The lattice parameter b and mean nearest-neighbour distance of crystals of space group P2_1/m from calculation

Using VASP 6.6.1, I obtained the lattice parameter b and mean nearest-neighbour distance of 14 crystals of space group P2_1/m at the rVV10 level. These calculated values are listed in the table.

| crystal | b (Å) | mean nearest-neighbour distance (Å) |
|---|---|---|
| MoO3 | 3.7273 | 1.781 |
| TiS3 | 3.4416 | 2.271 |
| ZrS3 | 3.6749 | 2.366 |
| ReWTeS3 | 3.2569 | 2.478 |
| WMoTeS3 | 3.3075 | 2.490 |
| ThS3 | 4.2003 | 2.500 |
| Al2Ni | 2.7998 | 2.509 |
| Ge2SeS | 3.8438 | 2.524 |
| WSnTeS3 | 3.3609 | 2.540 |
| Ge2TeS | 4.0369 | 2.589 |
| Al2Cu | 2.8712 | 2.619 |
| SnSeS | 3.8456 | 2.678 |
| ThSe3 | 4.2857 | 2.725 |
| NbMoTe4 | 3.5855 | 2.810 |

I see no systematic connection between the lattice parameter b and the mean nearest-neighbour distance in these data. With mean nearest-neighbour distances of 2.509 Å and 2.524 Å, Al2Ni and Ge2SeS are almost alike in this respect. Their lattice parameters b, however, are distinctly different: 2.7998 Å and 3.8438 Å.